### Maximum atomic spin moment and work function of films that contain platinum

The table lists maximum atomic spin moment and work function for 7 films that contain platinum. All values were calculated with WC in SIESTA 5.4.2. The crystal structures were relaxed beforehand with PBEsol.

```
crystal         crystal structure    film  max. spin moment of an atom (μB)  work function (eV)
NiPt(110)                  P4/mmm   7.6 Å                               0.8                 5.3
NiPt2(0001)             CdI2 type   6.5 Å                               1.0                 5.5
Fe3Pt(111)             Cu3Au type  10.6 Å                               2.9                 4.8
Fe2PdPt(110)                 Pmmm   8.7 Å                               3.1                 4.8
Fe2CoPt(001)                 Cmcm   6.1 Å                               3.2                 4.7
FePt(110)                  P4/mmm   5.7 Å                               3.2                 4.9
CrPtTe2(11-20)              P-3m1   8.3 Å                               3.5                 4.6
```

CrPtTe2(11-20) has the largest maximum atomic spin moment in the table, 3.5 μB. NiPt(110) has the smallest, 0.8 μB. As a rule, where the work function is larger, the maximum atomic spin moment is smaller. The tendency does not always hold. For FePt(110), the work function is larger than for Fe3Pt(111) (4.9 eV against 4.8 eV), and still its maximum atomic spin moment is larger (3.2 μB against 2.9 μB). Of the crystals listed, 4 contain iron. For them the maximum atomic spin moment averages 3.1 μB. The remaining crystals average 1.8 μB.